Density of states near the Fermi level and work function, computed for films with (001) faces

This table covers 13 films with (001) faces. Their density of states near the Fermi level and work function were calculated with PBEsol using SIESTA. All structures were first relaxed with r2SCAN.

```
crystal	crystal structure	film	DOS within 0.2 eV of the Fermi level (states/eV per atom)	work function (eV)
Ti2NbN3(001)	I4/mmm	19.2 Å	0.44	3.157
Sr2VO4(001)	I4/mmm	6.3 Å	0.38	1.288
WP(001)	Pnma	12.5 Å	0.53	4.778
TaNi3(001)	Pmmn	13.5 Å	0.62	4.182
Sr2FeO3(001)	Immm	12.4 Å	0.50	0.806
NiSi(001)	P2_13	4.5 Å	0.41	4.748
HfGe2(001)	Cmcm	7.5 Å	0.39	4.160
BaPtGe(001)	P2_13	6.7 Å	0.54	2.537
CuAg(001)	P2_1/m	12.0 Å	0.29	4.343
HfTa2Ge6(001)	C222	20.5 Å	0.47	4.174
RhRu(001)	C2/m	16.5 Å	1.27	4.958
ZrTiSi4(001)	C2/m	21.7 Å	0.24	4.106
YC2(001)	I4/mmm	9.2 Å	0.36	4.312
```

Of the crystals listed, RhRu(001) has the largest work function, 4.958 eV, and Sr2FeO3(001) the smallest, 0.806 eV. Across these crystals, work functions and densities of states near the Fermi level vary without evident connection.